The ionisation energy and band gap shown here for 6 films that contain cadmium are calculated values. VASP 6.6.1 was used, with PW91 as the method. Prior to these calculations, the structures were relaxed with PBE.

| crystal | crystal structure | film | ionisation energy (eV) | band gap (eV) |
|---|---|---|---|---|
| CdSO4(100) | Pmn2_1 | 13.2 Å | 7.70 | 2.788 |
| CdS(110) | zinc blende | 8.4 Å | 6.06 | 1.670 |
| ZnCdO2(11-20) | R3m | 6.9 Å | 5.80 | 0.918 |
| ZnCdTe2(11-20) | R3m | 6.8 Å | 5.33 | 1.582 |
| CaCd2As2(11-20) | P-3m1 | 6.7 Å | 4.45 | 0.204 |
| MgCdO2(110) | P4/mmm | 9.2 Å | 4.36 | 0.490 |

Among the listed crystals, the band gap is largest for CdSO4(100), at 2.788 eV, and smallest for CaCd2As2(11-20), at 0.204 eV. A tendency can be seen for the ionisation energy to be higher in crystals whose band gap is larger. This does not hold for every pair. ZnCdTe2(11-20) has a larger band gap than ZnCdO2(11-20) (1.582 eV against 0.918 eV), but a lower ionisation energy (5.33 eV against 5.80 eV).